## Table of density of states near the Fermi level and degree of spin polarisation near the Fermi level for crystals that contain manganese

We calculated the density of states near the Fermi level and degree of spin polarisation near the Fermi level of 12 crystals that contain manganese. The method was r2SCAN, and the program was the unnamed code. The results are in the table. We did not relax the structures here. That had been done earlier with LDA.

<table>
<tr><th>crystal</th><th>structure</th><th>DOS within 0.2 eV of the Fermi level (states/eV per atom)</th><th>degree of spin polarisation (%)</th></tr>
<tr><td>Mn6ZnGeC2</td><td>P4/mmm</td><td>0.6</td><td>27.05</td></tr>
<tr><td>Mn2CoRu</td><td>Pmmm</td><td>0.9</td><td>36.23</td></tr>
<tr><td>MnCoNi3Pt3</td><td>P-4m2</td><td>1.2</td><td>14.15</td></tr>
<tr><td>Mn2CoPd</td><td>Pmmm</td><td>0.8</td><td>41.57</td></tr>
<tr><td>MnRhP4</td><td>P2/m</td><td>0.3</td><td>39.91</td></tr>
<tr><td>MnZnS2</td><td>P4/mmm</td><td>0.2</td><td>27.65</td></tr>
<tr><td>Mn2SeO</td><td>I-4m2</td><td>0.4</td><td>31.34</td></tr>
<tr><td>Mn2FeCo</td><td>Pmmm</td><td>0.5</td><td>62.51</td></tr>
<tr><td>NbMnGe</td><td>P-62m</td><td>0.6</td><td>12.92</td></tr>
<tr><td>Mn2FeCoB4</td><td>Pm</td><td>0.4</td><td>52.19</td></tr>
<tr><td>La2Mn3AuSi4</td><td>P-4m2</td><td>0.4</td><td>4.03</td></tr>
<tr><td>CaMn2AsP</td><td>P3m1</td><td>0.6</td><td>2.23</td></tr>
</table>

The degree of spin polarisation near the Fermi level ranged from 2.23 % for CaMn2AsP to 62.51 % for Mn2FeCo. Knowing the density of states near the Fermi level did not help to predict the degree of spin polarisation near the Fermi level here. The two were not clearly related. Among the crystals that contain cobalt, 5 in all, the degree of spin polarisation near the Fermi level averaged 41.33 %. The remaining crystals averaged 20.73 %.